Density and volume per atom of crystals that contain tungsten

The density and volume per atom given here for 14 crystals that contain tungsten were obtained by calculation, with PET-OMAD-S as the method and UPET 0.3.1 as the code. No calculation is needed for the mean atomic mass, since it follows from the formula alone.

| crystal | density (g/cm³) | volume per atom (Å³) | mean atomic mass (u) |
|---|---|---|---|
| WN (P6_3/mmc) | 16.4 | 10.035 | 99 |
| AgW (Cmmm) | 15.1 | 16.005 | 146 |
| Ta5W2C7 (R-3m) | 15.0 | 10.751 | 97 |
| Ta3Al2W3 (R32) | 14.8 | 16.082 | 144 |
| WMo (Ama2) | 14.8 | 15.747 | 140 |
| Ti2CuW3 (C2) | 12.9 | 15.262 | 118 |
| HfTi2W3N6 (P3m1) | 12.5 | 10.061 | 76 |
| Ti2AlW2C3 (P3m1) | 9.3 | 11.720 | 66 |
| VWSi2Ge2 (P4/mmm) | 8.8 | 13.748 | 73 |
| WSiO4 (Cmmm) | 8.1 | 9.384 | 46 |
| VWO4 (Cmmm) | 8.1 | 10.268 | 50 |
| WPbSe4 (I4_1/a) | 7.0 | 27.881 | 118 |
| Li2WGeO6 (R-3) | 6.4 | 9.539 | 37 |
| BaCdWMoO8 (I-4) | 6.4 | 14.309 | 55 |

In general, a higher mean atomic mass goes along with a larger volume per atom in these crystals, with some exceptions. A counterexample appears with WN and BaCdWMoO8: with 99 u against 55 u, WN has the higher mean atomic mass, and still its volume per atom is smaller, at 10.035 Å³ compared with 14.309 Å³. Of the crystals in the table, WPbSe4 has the largest volume per atom, at 27.881 Å³, and WSiO4 the smallest volume per atom, at 9.384 Å³.